## Calculated density of states near the Fermi level and work function for films that contain nickel

Below are 7 films that contain nickel, each with its density of states near the Fermi level and work function as calculated with WC in SIESTA. Structure relaxation was done separately, with r2SCAN.

| crystal | crystal structure | film | DOS within 0.2 eV of the Fermi level (states/eV per atom) | work function (eV) |
|---|---|---|---|---|
| Ni3Ge(311) | Cu3Au type | 4.3 Å | 1.098 | 4.622 |
| Ni3Sn(10-10) | P6_3/mmc | 13.6 Å | 0.925 | 4.391 |
| HfCoNiSi2(010) | C2/m | 5.5 Å | 0.914 | 4.460 |
| La2InNi2(100) | P4/mbm | 11.3 Å | 0.795 | 2.127 |
| Al3NiPt(11-20) | P3m1 | 6.2 Å | 0.379 | 4.521 |
| AlGaNi2(110) | Heusler | 4.1 Å | 0.744 | 4.713 |
| GaNi7P2(100) | I4/mmm | 7.2 Å | 0.633 | 4.436 |

In this table the density of states near the Fermi level and the work function show no clear relation. The work function ranges from 2.127 eV for La2InNi2(100) up to 4.713 eV for AlGaNi2(110).